Crystals of space group R3m: elastic constant C12 and longitudinal speed of sound

We calculated elastic constant C12 and longitudinal speed of sound for 15 crystals of space group R3m with Stillinger-Weber, running LAMMPS. The values follow.

```json
[
  {"crystal": "Cd4Te2SeS", "C12 (GPa)": 31, "longitudinal speed of sound (km/s)": 3.8},
  {"crystal": "Cd5Te2Se2S", "C12 (GPa)": 31, "longitudinal speed of sound (km/s)": 3.8},
  {"crystal": "ZnHgSe2", "C12 (GPa)": 47, "longitudinal speed of sound (km/s)": 3.6},
  {"crystal": "Zn3CdSe2S2", "C12 (GPa)": 48, "longitudinal speed of sound (km/s)": 4.9},
  {"crystal": "Hg5Te2Se2S", "C12 (GPa)": 38, "longitudinal speed of sound (km/s)": 2.9},
  {"crystal": "Zn2CdHgS4", "C12 (GPa)": 59, "longitudinal speed of sound (km/s)": 4.8},
  {"crystal": "ZnCd4Te4Se", "C12 (GPa)": 33, "longitudinal speed of sound (km/s)": 3.6},
  {"crystal": "Zn5Cd2Se7", "C12 (GPa)": 46, "longitudinal speed of sound (km/s)": 4.3},
  {"crystal": "Zn2Cd3Te3S2", "C12 (GPa)": 41, "longitudinal speed of sound (km/s)": 4.0},
  {"crystal": "Cd5Hg2TeS6", "C12 (GPa)": 40, "longitudinal speed of sound (km/s)": 4.2},
  {"crystal": "Zn5Te2Se2S", "C12 (GPa)": 73, "longitudinal speed of sound (km/s)": 5.1},
  {"crystal": "Zn2CdHgSe4", "C12 (GPa)": 45, "longitudinal speed of sound (km/s)": 3.9},
  {"crystal": "Cd4HgTe3Se2", "C12 (GPa)": 32, "longitudinal speed of sound (km/s)": 3.5},
  {"crystal": "Zn5SeS4", "C12 (GPa)": 64, "longitudinal speed of sound (km/s)": 5.2},
  {"crystal": "Zn3Cd2Se4S", "C12 (GPa)": 43, "longitudinal speed of sound (km/s)": 4.5}
]
```

Longitudinal speed of sound and elastic constant C12 tend to rise together in this table. An exception is Cd5Hg2TeS6. Its longitudinal speed of sound, 4.2 km/s, is higher than that of ZnHgSe2, 3.6 km/s, but its elastic constant C12, 40 GPa, is lower than the 47 GPa of ZnHgSe2. Elastic constant C12 values of 31 GPa for Cd4Te2SeS and 38 GPa for Hg5Te2Se2S give another exception: the elastic constant C12 of Cd4Te2SeS is lower, although its longitudinal speed of sound is higher (3.8 km/s against 2.9 km/s). For Zn5Te2Se2S 5.1 km/s, Cd5Te2Se2S 3.8 km/s, Hg5Te2Se2S 2.9 km/s, which differ only in one element from the same group, the longitudinal speed of sound falls steadily.